The table below lists the formation energy and bulk modulus of 6 crystals of space group P6/mmm. All values were calculated with LDA using CP2K.

```json
[
  {"crystal": "TiB2", "formation energy (eV/atom)": -1.165, "bulk modulus (GPa)": 281.0},
  {"crystal": "AlB2", "formation energy (eV/atom)": -0.065, "bulk modulus (GPa)": 194.1},
  {"crystal": "MgB2", "formation energy (eV/atom)": -0.051, "bulk modulus (GPa)": 150.7},
  {"crystal": "RbC8", "formation energy (eV/atom)": -0.045, "bulk modulus (GPa)": 107.5},
  {"crystal": "Ge2Sn", "formation energy (eV/atom)": 0.308, "bulk modulus (GPa)": 67.6},
  {"crystal": "TlSb2", "formation energy (eV/atom)": 0.076, "bulk modulus (GPa)": 55.3}
]
```

The formation energy ranges from -1.165 eV/atom for TiB2 to 0.308 eV/atom for Ge2Sn. In general, a higher formation energy is accompanied by a lower bulk modulus, although the relation is not strict. The tendency does not hold for Ge2Sn and TlSb2. Here Ge2Sn has the higher formation energy (0.308 eV/atom, against 0.076 eV/atom for TlSb2), but its bulk modulus, 67.6 GPa, is higher than the 55.3 GPa found for TlSb2. When the 3 crystals that contain boron are taken separately, their formation energies average -0.427 eV/atom. The other crystals average 0.113 eV/atom.